### Results for crystals of three elements, elastic constant C11 and shear modulus

Calculated elastic constant C11 and shear modulus are given for 18 crystals of three elements. The calculations were done with PET-MAD-S 1.6+D3(BJ) in UPET.

| crystal | structure | C11 (GPa) | shear modulus (GPa) |
|---|---|---|---|
| KLaBr4 | R-3m | 43.1 | 10.8 |
| Y5AlAs6 | P-6m2 | 81.4 | 16.0 |
| GaAgSe2 | I-42d | 74.6 | 16.0 |
| NaLiSe | P4/nmm | 57.3 | 20.1 |
| Ga2SeS | P-6m2 | 109.1 | 21.4 |
| Li5Br2Cl3 | R-3m | 65.6 | 22.9 |
| In2SbP | P-4m2 | 92.2 | 24.1 |
| GaCuSe2 | I-42d | 89.8 | 27.8 |
| Al2SbAs | R3m | 105.2 | 32.1 |
| YInN2 | R3m | 191.7 | 36.3 |
| MoSeS | R3m | 189.6 | 37.2 |
| Al3Ga4As7 | R3m | 130.3 | 40.5 |
| LuSc3N4 | P-43m | 165.3 | 43.7 |
| Ga5AsP4 | R3m | 150.7 | 48.2 |
| AlGa4N5 | R3m | 387.2 | 115.4 |
| Sc2InN3 | P-3m1 | 407.9 | 135.0 |
| YSc2N3 | P-3m1 | 366.0 | 149.6 |
| Sc4GaN5 | I4/mmm | 431.2 | 162.2 |

On the whole, the shear modulus is higher in crystals whose elastic constant C11 is higher. The trend is not without exceptions. Against this tendency, the shear modulus of Ga2SeS (21.4 GPa) is lower than that of GaCuSe2 (27.8 GPa), although Ga2SeS has a higher elastic constant C11 (109.1 GPa against 89.8 GPa).

Averaged over the 4 crystals that contain scandium, the shear modulus is 122.6 GPa. Averaged over the others, it is 33.5 GPa. The shear modulus ranges from 10.8 GPa for KLaBr4 to 162.2 GPa for Sc4GaN5.